# Calculated formation energy and density of crystals that contain tin

For this exercise we took 11 crystals that contain tin and calculated their formation energy and density with r2SCAN, using the unnamed plane-wave code. The results are in the table. We did not calculate the mean atomic mass. It came straight from the formula of each crystal.

```
crystal,structure,mean atomic mass (u),formation energy (eV/atom),density (g/cm³)
Pd5Sn,R32,108,-0.35,11.5
CuSnSb,Pmn2_1,101,0.08,7.4
Si3GeSn2Sb8,Pm,98,0.25,5.1
In3Cu3Sn2,P4mm,97,0.17,8.0
Sn4Te3S5,R3m,85,-0.33,5.1
CdCu2SnSe2S2,Fmm2,73,-0.49,5.3
Si2Sn,Cm,58,0.15,3.9
MgSnO2,P4_2mc,44,-1.89,4.1
Zr3SnO8,I-42m,43,-3.22,6.3
Ge3SnO8,C2,39,-1.67,4.2
Si4SnC5,Cm,29,-0.08,4.3
```

The highest density in the table belonged to Pd5Sn, with 11.5 g/cm³, and the lowest to Si2Sn, with 3.9 g/cm³. As a rule, a higher density went along with a higher mean atomic mass in this table. The rule was a tendency, and it had exceptions. The trend breaks for Si4SnC5 and Si2Sn. Although the density of Si4SnC5 is higher (4.3 g/cm³, compared with 3.9 g/cm³ for Si2Sn), the mean atomic mass of Si4SnC5 is lower (29 u, compared with 58 u). Density is the mean atomic mass divided by the volume per atom. For Si2Sn, the volume per atom was 24.6 Å³, and for Si4SnC5 it was 11.3 Å³. That was enough to make Si2Sn the less dense of the two, even though its atoms were heavier.